A table of minimum direct gaps for crystals of two elements

For 13 crystals of two elements, we calculate the minimum direct gaps with HLE17, running the calculations in VASP 6.6.1, and collect the results in the table below. The atomic positions and cell shapes are relaxed beforehand with HSE06. The formula alone fixes the mean atomic mass, so this column is not a computed result.

```
crystal             mean atomic mass (u)  minimum direct gap (eV)
GeTe (R3m)                        100.11                     1.16
ZnTe (wurtzite)                    96.49                     1.84
ZnTe (P6_422)                      96.49                     0.88
In2O3 (R-3c)                       55.53                     2.12
YN (rock salt)                     51.46                     1.17
SiGe (zinc blende)                 50.36                     1.60
SnO2 (rutile)                      50.24                     1.48
ZrO2 (P2_1/c)                      41.07                     4.08
CaO (rock salt)                    28.04                     4.88
TiO2 (Pnma)                        26.62                     2.66
SiC (P3m1)                         20.05                     3.75
SiO2 (I-42d)                       20.03                     7.14
BN (wurtzite)                      12.41                     9.41
```

Sort the crystals by mean atomic mass, and their minimum direct gaps mostly run the other way. Compare In2O3 with SnO2. The mean atomic mass is higher for In2O3, 55.53 u against 50.24 u, and still the minimum direct gap of In2O3 is larger: 2.12 eV against 1.48 eV. ZnTe (wurtzite) likewise defies the tendency when set against YN. Its mean atomic mass reaches 96.49 u, while YN stops at 51.46 u. Yet the minimum direct gap of ZnTe (wurtzite), 1.84 eV, is larger than that of YN, 1.17 eV. No crystal here has a minimum direct gap above that of BN, 9.41 eV, and none falls below that of ZnTe (P6_422), 0.88 eV. Among the crystals, 3 contain tellurium. Their mean minimum direct gap is 1.29 eV, against 3.83 eV for all the others.